The elastic constant C11, elastic constant C44 and formation energy of crystals that contain silver

For 10 crystals that contain silver, we calculated the elastic constant C11, elastic constant C44 and formation energy with MACE-MPA-0, using MACE. The results are collected in the table that follows. One limitation applies throughout: calculations like these do not establish that each crystal can be made, and some are purely hypothetical.

| crystal | structure | C11 (GPa) | C44 (GPa) | formation energy (eV/atom) |
|---|---|---|---|---|
| Ag2ICl | R-3m | 47.0 | 4.5 | -0.409 |
| Ag6IClO2 | P4/mmm | 77.8 | 7.6 | -0.210 |
| AlAgSeS | R3m | 61.5 | 8.9 | -0.537 |
| In7Ag4Sn | P-43m | 60.1 | 12.2 | -0.032 |
| GaCd2AgSe4 | I-42m | 55.4 | 19.7 | -0.554 |
| Al6NiAg3 | P-3m1 | 133.8 | 19.9 | -0.101 |
| NiAg2Sn | F-43m | 105.0 | 37.2 | 0.050 |
| Ag3Ru | Cu3Au type | 131.7 | 62.8 | 0.509 |
| AgPt3 | Cu3Au type | 235.6 | 79.6 | 0.056 |
| TaCo2Ag | P4/mmm | 302.6 | 119.8 | 0.141 |

Of all the crystals in the table, Ag3Ru has the highest formation energy, at 0.509 eV/atom, and GaCd2AgSe4 has the lowest, at -0.554 eV/atom. Crystals with a higher formation energy tend to have a higher elastic constant C44 as well. The tendency does not hold everywhere. Compared with GaCd2AgSe4, Ag6IClO2 has a higher formation energy (-0.210 eV/atom against -0.554 eV/atom) but a lower elastic constant C44 (7.6 GPa against 19.7 GPa).